## The change in volume per atom and distance to the site's neighbours of point defects in crystals that contain gallium

Here I collect 7 point defects in crystals that contain gallium together with their change in volume per atom and distance to the site's neighbours. All values come from my own PBE calculations in VASP.

```
crystal    crystal structure                                                                defect  change in volume (%)  mean distance to neighbours (Å)
YAlGa4N6                P3m1                                                               16.7% C                 1.704                             2.04
Ga3AlN4                   Pm                                                              8.33% Sn                 3.040                             2.13
GaIn3N4                 P3m1                                                               6.25% C                 0.441                             2.18
GaIn5SbP5               P3m1                                            Si-doped, cell of 48 atoms                −0.077                             2.39
GaInAs2                 P3m1  Zn-doped, −1.5% biaxial strain in the (0001) plane, cell of 36 atoms                 0.174                             2.50
AlGa3As3P                 Cm                                                              8.33% Ge                 1.126                             2.51
GaIn4AsP4                R3m                                            Se-doped, cell of 30 atoms                 2.052                             2.75
```

Knowing the change in volume per atom of a crystal in this table tells us little about its distance to the site's neighbours. At one end of the range in change in volume per atom stands Ga3AlN4 with 8.33% Sn with 3.040 %, at the other Si-doped GaIn5SbP5 with −0.077 %.